**Table of density and volume per atom for crystals of space group Pmn2_1**

This table holds calculated values of the density and volume per atom for 10 crystals of space group Pmn2_1. The calculations were done in UPET 0.3.1 at the PET-OMAD-S level.

```
crystal     density (g/cm³)  volume per atom (Å³)
InCoAuBi             12.081                 19.92
LaTiSi2               5.295                 19.05
InPd2Sb               9.847                 18.95
Ga2AsN                5.860                 16.18
HfNiGe2              10.147                 15.65
TiPdGe2               7.969                 15.61
Ti2PdPtSi2            8.659                 14.49
ZrWO5                 5.890                 14.30
ZrNiSi2               6.099                 14.03
GaNi2As               8.219                 13.23
```

- Among these crystals, InCoAuBi has the largest volume per atom, at 19.92 Å³, and GaNi2As the smallest volume per atom, at 13.23 Å³.
- The density does not follow the volume per atom in any clear way across this table.
- Recall that density equals mean atomic mass over volume per atom. If the mass is given in u and the volume in Å³, a factor of 1.6605 converts the result to g/cm³.
- Although LaTiSi2 and InPd2Sb share nearly the same volume per atom, 19.05 Å³ and 18.95 Å³, they differ clearly in density, which is 5.295 g/cm³ for LaTiSi2 and 9.847 g/cm³ for InPd2Sb.